# Volume per atom and c-axis product of resistivity and mean free path for crystals that contain tantalum

Listed are 19 crystals that contain tantalum with their volume per atom and c-axis product of resistivity and mean free path, all computed at the PBE level in VASP. Volumes from PBE are usually slightly larger than measured ones, which makes the densities slightly too low.

| crystal | structure | volume per atom (Å³) | c-axis product of resistivity and mean free path (×10⁻¹⁶ Ω m²) |
|---|---|---|---|
| TaCo2Ag | P4/mmm | 13.652 | 55.82 |
| Ta2NbN3 | P-6 | 11.558 | 36.77 |
| TaGa3 | I4/mmm | 16.057 | 31.04 |
| Ta2VN3 | P-62m | 10.987 | 25.12 |
| TiTaWC3 | I4mm | 10.652 | 23.46 |
| TaN | NiAs type | 10.761 | 20.22 |
| Ti2TaRu3 | P4/mmm | 15.045 | 15.47 |
| ZrTaGe2 | R-3m | 19.280 | 14.64 |
| Ta2MoN3 | P-6 | 11.373 | 13.30 |
| TiTaSi2 | R-3m | 16.756 | 12.99 |
| TaMnMoP3 | R3 | 14.332 | 10.89 |
| TaNbMo | I4mm | 17.334 | 9.97 |
| TaMoC2 | P-3m1 | 11.149 | 9.81 |
| TaGa2 | P6/mmm | 16.383 | 9.74 |
| TiTaB2 | R-3m | 11.877 | 8.96 |
| TiTa2C3 | P-3m1 | 10.908 | 8.69 |
| TaWMoP3 | R3 | 15.028 | 8.55 |
| TaVMoC2 | R3m | 11.570 | 7.15 |
| TaMoN | P3m1 | 13.025 | 6.05 |

The largest c-axis product of resistivity and mean free path belongs to TaCo2Ag (55.82 ×10⁻¹⁶ Ω m²), the smallest c-axis product of resistivity and mean free path to TaMoN (6.05 ×10⁻¹⁶ Ω m²). In this table, the volume per atom does not follow the c-axis product of resistivity and mean free path in any clear way.